The table lists the substitution energy, change in volume per atom and distance to the site's neighbours of 8 point defects in crystals that contain sulfur, calculated with PET-MAD-S 1.6+D3(BJ) in UPET 0.3.1.

```
crystal    crystal structure                                                                defect  substitution energy (eV)  change in volume (%)  mean distance to neighbours (Å)
HfSnS4                  P3m1                                            In-doped, cell of 24 atoms                      4.62                 -0.65                           2.6094
W2TeS3                  P3m1                                             P-doped, cell of 24 atoms                      1.44                 -0.06                           2.4347
MoTeS                  P-3m1                                            Sb-doped, cell of 24 atoms                      0.44                 -0.04                           2.7624
WMoTeS3                 P3m1                                             I-doped, cell of 24 atoms                      0.86                 -0.02                           2.7297
TiS2               CdI2 type                                            Sb-doped, cell of 27 atoms                      2.34                  0.32                           2.8351
SnS2               CdI2 type  Br-doped, +1.6% biaxial strain in the (0001) plane, cell of 27 atoms                     -0.63                  1.05                           2.8629
Cu2ZnSnS4                I-4                                            Cd-doped, cell of 32 atoms                     -0.06                  2.53                           2.5056
GeSeS                   P3m1                                             I-doped, cell of 27 atoms                      0.01                  4.84                           2.9120
```

In general, the substitution energy was lower where the change in volume per atom was larger. An exception appeared between Sb-doped TiS2 and Sb-doped MoTeS. The change in volume per atom was 0.32 % for Sb-doped TiS2 and -0.04 % for Sb-doped MoTeS, but the substitution energy was 2.34 eV and 0.44 eV, so the substitution energy of Sb-doped TiS2 was higher. Across the table, the change in volume per atom ranged from -0.65 % for In-doped HfSnS4 to 4.84 % for I-doped GeSeS.